### Birefringence, lattice parameter a and minimum optical phonon frequency of crystals of space group R-3

Using the unnamed code, I obtained the birefringence, lattice parameter a and minimum optical phonon frequency of 8 crystals of space group R-3 at the r2SCAN+D3(BJ) level. These calculated values are listed in the table.

\begin{tabular}{lrrr}
\hline
crystal & birefringence, extraordinary less ordinary index & a (Å) & min. optical phonon at Γ (cm⁻¹) \\
\hline
TiZnF6 & 0.020 & 5.041 & 119.76 \\
MgHfO3 & -0.137 & 5.289 & 132.82 \\
HfZnO3 & -0.122 & 5.322 & 112.72 \\
NaNbO3 & -0.385 & 5.326 & 167.86 \\
KNbO3 & -0.321 & 5.443 & 117.44 \\
La2MgGeO6 & -0.039 & 5.501 & 42.95 \\
HfCdO3 & -0.085 & 5.507 & 107.88 \\
La2MgTiO6 & -0.063 & 5.572 & -26.78 \\
\hline
\end{tabular}

On the whole, the minimum optical phonon frequency falls as the lattice parameter a rises: where the lattice parameter a is larger, the minimum optical phonon frequency is mostly lower. This does not hold for NaNbO3 and TiZnF6. Although NaNbO3 has the larger lattice parameter a (5.326 Å against 5.041 Å), its minimum optical phonon frequency (167.86 cm⁻¹) is higher than that of TiZnF6 (119.76 cm⁻¹). I follow the usual convention of reporting imaginary phonon frequencies as negative values. A structure with such a frequency is not stable in this form.